Films that contain nitrogen: surface energy, electron affinity, ionisation energy and minimum direct gap

Below you will find 21 films that contain nitrogen, together with their surface energy, electron affinity, ionisation energy and minimum direct gap. These numbers were calculated using the unnamed plane-wave code and r2SCAN.

| crystal | crystal structure | film | surface energy (J/m²) | electron affinity (eV) | ionisation energy (eV) | minimum direct gap (eV) |
|---|---|---|---|---|---|---|
| Si2N2O(110) | Cmc2_1 | 18.8 Å | 2.031 | 2.569 | 6.923 | 4.5 |
| BN(11-20) | wurtzite | 7.7 Å | 2.379 | 2.326 | 6.882 | 4.8 |
| Sn3N4(0001) | P6_3/m | 3.5 Å | 0.989 | 4.734 | 6.276 | 1.7 |
| Si2CN4(010) | P2_1/m | 5.5 Å | 0.990 | 3.351 | 6.229 | 2.9 |
| KCSN(010) | Pbcm | 9.9 Å | 0.214 | 1.468 | 6.195 | 4.8 |
| LiSiNO(100) | Pca2_1 | 5.2 Å | 1.536 | 2.014 | 6.048 | 4.0 |
| LiGe2N3(110) | Cmc2_1 | 9.6 Å | 1.524 | 2.986 | 5.864 | 3.0 |
| CdSiN2(010) | Pna2_1 | 6.7 Å | 1.893 | 3.978 | 5.746 | 2.1 |
| ZnAlNO(100) | Pca2_1 | 5.5 Å | 1.478 | 3.059 | 5.591 | 2.6 |
| AlGa2N3(100) | Imm2 | 4.7 Å | 2.280 | 3.848 | 5.557 | 1.9 |
| Al3InN4(11-20) | P3m1 | 6.4 Å | 1.863 | 3.725 | 5.545 | 1.8 |
| Al5GaN6(10-10) | P31m | 4.7 Å | 2.582 | 3.110 | 5.540 | 2.4 |
| GeN2(001) | Pa-3 | 4.7 Å | 1.817 | 3.789 | 5.303 | 2.1 |
| NaLi2Sc3N3Cl3(010) | Cm | 15.0 Å | 1.056 | 1.851 | 5.070 | 3.3 |
| CdCN2(11-20) | R-3m | 15.9 Å | 0.569 | 2.527 | 5.061 | 2.5 |
| Hf2N2O(100) | C2/m | 17.8 Å | 1.803 | 2.609 | 4.975 | 2.5 |
| ScAlGaN3(11-20) | P3m1 | 9.7 Å | 1.659 | 2.368 | 4.674 | 2.3 |
| ScInN2(11-20) | P3m1 | 5.3 Å | 1.658 | 3.337 | 4.530 | 1.4 |
| Sc4AlN5(100) | I4/m | 10.4 Å | 1.833 | 2.865 | 3.820 | 1.2 |
| Sc3AlN4(11-20) | R-3m | 6.2 Å | 2.631 | 2.288 | 3.815 | 1.9 |
| Y2ScGaN4(010) | Cm | 6.5 Å | 1.503 | 1.776 | 3.270 | 1.5 |

There is no clear link between the electron affinity and the surface energy among these crystals. The highest surface energy in this table is that of Sc3AlN4(11-20), 2.631 J/m², while the lowest is that of KCSN(010), 0.214 J/m². Compare ZnAlNO(100) with Al5GaN6(10-10). Their electron affinity is almost identical, at 3.059 eV and 3.110 eV, yet the surface energy is 1.478 J/m² for ZnAlNO(100) and 2.582 J/m² for Al5GaN6(10-10).